VASP calculations with r2SCAN gave the shear modulus, volume per atom and minimum direct gap of the 10 crystals that contain tin set out in the table.

```
crystal,shear modulus (GPa),volume per atom (Å³),minimum direct gap (eV)
Si3SnO8 (Cmmm),175.2,8.8,4.3
Si2GeSnO8 (Immm),154.1,9.2,3.3
TiRu2Sn (Heusler),120.3,15.3,0.3
ZrFe2Sn (Heusler),115.8,14.9,0.5
SnO2 (Pbca),80.1,12.7,2.0
Si7Sn (P-43m),60.2,21.7,0.4
Si3Sn (Cmcm),52.9,23.4,0.6
CdSnP2 (I-42d),31.8,25.5,0.8
SnPbO3 (R-3),23.0,17.2,3.7
K2SnCl6 (Fm-3m),8.7,27.8,3.0
```

On the whole, crystals with a larger volume per atom have a lower shear modulus. The tendency is not without exceptions. Compare TiRu2Sn and SnO2. Although TiRu2Sn has the larger volume per atom (15.3 Å³, with 12.7 Å³ for SnO2), its shear modulus is higher, at 120.3 GPa against 80.1 GPa. Likewise for Si3Sn and SnPbO3, where Si3Sn has the larger volume per atom of the two at 23.4 Å³ (against 17.2 Å³ for SnPbO3) but a shear modulus of 52.9 GPa, which is higher than the 23.0 GPa found for SnPbO3.